Listed below are the mean nearest-neighbour distance, effective electron mass and band gap of 7 crystals of 5 elements, as calculated in VASP 6.6.1 with r2SCAN.

```
crystal        structure  mean nearest-neighbour distance (Å)  electron mass (mₑ)  band gap (eV)
LuScSiGeO7            P1                               1.7623               0.506           5.17
Sr2Cu2SeOF2         P4mm                               2.3814               0.352           0.78
AlGaIn2Sb2As2      P-4m2                               2.6122               0.035           0.35
Ba2SrCaZr4O12     I4/mmm                               2.2451               0.518           3.79
K2SnBiAsS6            P3                               2.5665               0.606           1.47
BaAlBO3F2          P-62c                               1.7290               0.456           7.23
Cs2InAgCl4F2      I4/mmm                               2.6095               0.368           1.97
```

The largest mean nearest-neighbour distance in the table belongs to AlGaIn2Sb2As2, at 2.6122 Å, while the smallest is that of BaAlBO3F2, at 1.7290 Å. As a general tendency, rather than a rule, the crystals with a larger mean nearest-neighbour distance are those with a smaller band gap. The tendency does not hold for Cs2InAgCl4F2 and Sr2Cu2SeOF2. The mean nearest-neighbour distance is 2.6095 Å for Cs2InAgCl4F2 and 2.3814 Å for Sr2Cu2SeOF2, but the band gap of Cs2InAgCl4F2, 1.97 eV, is larger than the 0.78 eV of Sr2Cu2SeOF2.